Band gap and formation energy of crystals that contain zirconium: calculated values

Below, 20 crystals that contain zirconium are listed together with their band gap and formation energy, which were obtained from PBE calculations in ABINIT. The values of mean atomic mass were obtained from the formula, not from the calculations.

| crystal | structure | band gap (eV) | mean atomic mass (u) | formation energy (eV/atom) |
|---|---|---|---|---|
| ZrW2 | cubic Laves | 0.000 | 153 | −0.1481 |
| ZrHf6MoN4 | Imm2 | 0.000 | 110 | −1.1036 |
| ZrHfCoP | P-1 | 0.000 | 90 | −0.9492 |
| ZrTa2W3C6 | Cm | 0.000 | 90 | −0.2928 |
| Zr2TiPb3O9 | Cm | 2.903 | 66 | −2.3920 |
| ZrHf3O8 | C2/m | 3.728 | 63 | −3.4366 |
| ZrCoP | half-Heusler | 1.286 | 60 | −0.9724 |
| Zr4HfTi2NbSi8 | Pm | 0.000 | 60 | −0.8249 |
| ZrHfO4 | Pc | 3.903 | 56 | −3.4095 |
| ZrMo2N3 | P6_3/mmc | 0.000 | 54 | −0.6447 |
| ZrNb3N4 | R-3m | 0.000 | 53 | −1.1738 |
| BaSrZrSnO6 | Pmmm | 3.135 | 53 | −2.6981 |
| NaZrTiBiO6 | Cm | 3.161 | 47 | −2.4293 |
| Zr2VCN2 | P3m1 | 0.000 | 46 | −1.2328 |
| ZrMn2SnO6 | R3 | 1.136 | 42 | −2.0077 |
| ZrNF | half-Heusler | 3.176 | 41 | −2.3118 |
| ZrHfTi2O8 | P-1 | 2.140 | 41 | −3.1970 |
| Sr2ZrTiO6 | Pmm2 | 2.535 | 41 | −3.1740 |
| ZrTi2MoO8 | C222 | 0.000 | 34 | −2.7405 |
| ZrTi3O8 | C2/m | 1.950 | 30 | −3.0866 |

The lowest formation energy was calculated for ZrHf3O8 and the highest for ZrW2, with values of −3.4366 eV/atom and −0.1481 eV/atom respectively. A tendency is seen for the band gap to fall as the formation energy rises: a higher formation energy mostly goes with a smaller band gap. This tendency is not followed by ZrCoP and ZrTi2MoO8. Although ZrCoP has the higher formation energy (−0.9724 eV/atom, compared with −2.7405 eV/atom for ZrTi2MoO8), its band gap of 1.286 eV is larger than the 0.000 eV of ZrTi2MoO8. For the 10 entries that contain oxygen, the mean formation energy comes to −2.8571 eV/atom. The other entries give a mean of −0.9654 eV/atom.